Using PET-OMat-S in UPET, we obtain the bulk modulus and minimum optical phonon frequency of 8 crystals of space group Pmn2_1. The table below lists the results.

\begin{tabular}{lrr}
\hline
crystal & bulk modulus (GPa) & min. optical phonon at Γ (cm⁻¹) \\
\hline
Ta2VN3 & 336 & 127 \\
CoPdB2 & 236 & 132 \\
CrCo2ReP2 & 235 & 117 \\
CoPtSi2 & 182 & 83 \\
CoNiSiGe & 161 & 125 \\
TiIrGe2 & 140 & 68 \\
FeMoAs2 & 135 & 83 \\
MgCuSe2 & 53 & 43 \\
\hline
\end{tabular}

CoPdB2 has the highest minimum optical phonon frequency in the table, 132 cm⁻¹, and MgCuSe2 has the lowest, 43 cm⁻¹. The table shows a general tendency for the minimum optical phonon frequency to increase along with the bulk modulus, although not in every case. Compared with CoPdB2, Ta2VN3 has a higher bulk modulus, 336 GPa against 236 GPa, but a minimum optical phonon frequency that is lower, 127 cm⁻¹ against 132 cm⁻¹. The mean minimum optical phonon frequency is 114 cm⁻¹ among the 4 crystals that contain cobalt and 80 cm⁻¹ among the others.